# Table of electron affinity, band gap and ionisation energy for films with (100) faces

Calculated electron affinity, band gap and ionisation energy are given here for 16 films with (100) faces. The method is HSE06, and the program is VASP 6.6.1. Relaxation of the structures was done separately, with PBE.

| crystal | crystal structure | film | electron affinity (eV) | band gap (eV) | ionisation energy (eV) |
|---|---|---|---|---|---|
| TiSiO4(100) | Cmmm | 9.4 Å | 6.49 | 2.094 | 8.580 |
| GeSnO4(100) | P-42_1m | 9.3 Å | 6.18 | 3.082 | 9.266 |
| Al5AsP4(100) | I-4 | 8.8 Å | 4.46 | 1.188 | 5.649 |
| Al2AsP(100) | P-4m2 | 9.9 Å | 4.43 | 1.508 | 5.938 |
| Al2GaAs2P(100) | Imm2 | 8.0 Å | 3.89 | 1.966 | 5.852 |
| SiGe(100) | Pnma | 13.1 Å, H-capped | 3.52 | 1.230 | 4.748 |
| Pb3SeS2(100) | C2/m | 12.9 Å | 3.42 | 1.579 | 4.995 |
| HfTiO4(100) | I-4m2 | 7.8 Å | 3.33 | 4.589 | 7.920 |
| Mg6SiGe2(100) | Immm | 9.1 Å | 3.22 | 0.848 | 4.064 |
| SiGe2(100) | Pmn2_1 | 8.0 Å, H-capped | 3.04 | 1.958 | 5.002 |
| ScGaO3(100) | C2/m | 12.7 Å | 2.48 | 5.139 | 7.617 |
| SiO2(100) | P4_12_12 | 7.6 Å | 2.02 | 7.383 | 9.401 |
| Si3S2O4(100) | – | 8 Å, S at the surface | 1.63 | 5.837 | 7.463 |
| CaLaAlO4(100) | I4mm | 9.3 Å | 1.56 | 3.832 | 5.396 |
| SrZrO3(100) | Pnma | 5.9 Å | 1.50 | 4.547 | 6.042 |
| K4NaCl5(100) | C2/m | 19.1 Å | 1.07 | 4.689 | 5.755 |

- Crystals with a higher ionisation energy mostly have a larger band gap as well. The rule has exceptions.
- One exception is TiSiO4(100). Its ionisation energy of 8.580 eV exceeds the 5.755 eV of K4NaCl5(100). Its band gap, 2.094 eV, is nevertheless smaller than the 4.689 eV of K4NaCl5(100).
- Of the crystals in the table, SiO2(100) has the largest band gap, at 7.383 eV. The smallest band gap belongs to Mg6SiGe2(100), at 0.848 eV.